# Calculated density of states near the Fermi level and Fermi velocity of crystals that contain silicon

Each of the 10 crystals that contain silicon below appears with its density of states near the Fermi level and Fermi velocity, computed with LDA+SOC in FLEUR. Geometries come from an earlier relaxation with PBE.

```
crystal           DOS within 0.2 eV of the Fermi level (states/eV per atom)  mean Fermi velocity (×10⁵ m/s)
NbSi (Cmmm)                                                            0.53                            6.89
Ta2SiGe (Pmmm)                                                         0.46                            6.79
SiC (rock salt)                                                        0.16                            5.02
HfSi (Cmmm)                                                            0.47                            4.66
Hf2SiGe (Pmmm)                                                         0.45                            4.40
VSi (Cmmm)                                                             0.74                            4.30
TiSi (Cmmm)                                                            0.57                            4.13
ZrSi (rock salt)                                                       0.25                            4.08
Zr2SiGe (Pmmm)                                                         0.43                            3.83
Ti2SiGe (Pmmm)                                                         0.62                            3.56
```

The density of states near the Fermi level and the Fermi velocity show no clear relation in this table. The density of states near the Fermi level ranges from 0.16 states/eV per atom for SiC to 0.74 states/eV per atom for VSi.